The table lists the distance to the site's neighbours and change in volume per atom of 17 selenium-doped crystals. All values were calculated with SevenNet-0 in SevenNet.

\begin{tabular}{lrrrr}
\hline
crystal & crystal structure & defect & mean distance to neighbours (Å) & change in volume (\%) \\
\hline
K2IBr & P4/mmm & Se-doped, cell of 32 atoms & 3.524 & -1.5 \\
PbF2 & R-3m & Se-doped, −3\% biaxial strain in the (111) plane, cell of 24 atoms & 3.086 & 7.7 \\
Sn4As3P & Pm-3m & Se-doped, cell of 32 atoms & 2.932 & 0.5 \\
SrHF & I-4m2 & Se-doped, +0.75\% biaxial strain in the (001) plane, cell of 24 atoms & 2.766 & 4.7 \\
In2CdS4 & spinel & Se-doped, cell of 28 atoms & 2.728 & 0.9 \\
LiNbO3 & R-3 & Se-doped, cell of 40 atoms & 2.614 & 6.8 \\
ZnPt5P & P4/mmm & Se-doped, cell of 28 atoms & 2.581 & 1.7 \\
MgPt5P & P4/mmm & Se-doped, cell of 28 atoms & 2.581 & 1.7 \\
Nb4O5 & P4\_2/nmc & Se-doped, cell of 36 atoms & 2.537 & 3.8 \\
GaAlAs2 & P-4m2 & Se-doped, cell of 32 atoms & 2.533 & 0.0 \\
Al5SbAs3P & R3m & Se-doped, cell of 40 atoms & 2.520 & -0.2 \\
TiO2 & I4\_1/amd & Se-doped, cell of 30 atoms & 2.496 & 5.9 \\
NbO & Pm-3m & Se-doped, cell of 24 atoms & 2.412 & 5.0 \\
KAuF4 & I4/mcm & Se-doped, cell of 24 atoms & 2.318 & 4.9 \\
NiF2 & rutile & Se-doped, −0.8\% biaxial strain in the (001) plane, cell of 24 atoms & 2.271 & 2.0 \\
ReB2 & P6\_3/mmc & Se-doped, cell of 24 atoms & 2.015 & 4.1 \\
SiC & P6\_3mc & Se-doped, cell of 32 atoms & 1.965 & 1.2 \\
\hline
\end{tabular}

Is the distance to the site's neighbours related to the change in volume per atom here? The table shows no clear link. Of all the crystals, Se-doped K2IBr has the largest distance to the site's neighbours. It is 3.524 Å. At the other end stands Se-doped SiC, with 1.965 Å.